# Calculated degree of spin polarisation near the Fermi level and net spin moment per atom of crystals of three elements

The degree of spin polarisation near the Fermi level and net spin moment per atom of 11 crystals of three elements are listed in the table below. All values were calculated with AM05 in Quantum ESPRESSO. Prior to these calculations, the structures were relaxed with PBEsol.

```
crystal   structure  degree of spin polarisation (%)  net moment per atom (μB)
Fe6Ge2B       P-62m                            37.96                       1.4
Fe6Ge2C       P-62m                            64.91                       1.3
BeCo3O4       I-42m                            56.93                       1.1
FeSbO3          R3c                            47.33                       1.0
Fe3NiB2        Fmm2                            18.92                       0.9
Mn4Al5Co     P4/mmm                            29.48                       0.9
HfCrSb2       P-3m1                            27.65                       0.7
CrNiO3          R3c                            20.51                       0.3
FeNiB2         Amm2                             3.93                       0.2
CaRh2O6       P-31m                            30.84                       0.2
FeHSe2         Cmcm                            22.90                       0.2
```

A broad positive relation between net spin moment per atom and degree of spin polarisation near the Fermi level is seen: the crystals with a larger net spin moment per atom mostly show a higher degree of spin polarisation near the Fermi level. Counter to the trend, Fe3NiB2 shows a degree of spin polarisation near the Fermi level of 18.92 %, which is lower than the 30.84 % found for CaRh2O6, even though Fe3NiB2 has the larger net spin moment per atom (0.9 μB against 0.2 μB). Averaged over the 3 crystals that contain nickel, the degree of spin polarisation near the Fermi level is 14.45 %. For the other crystals, the average is 39.75 %.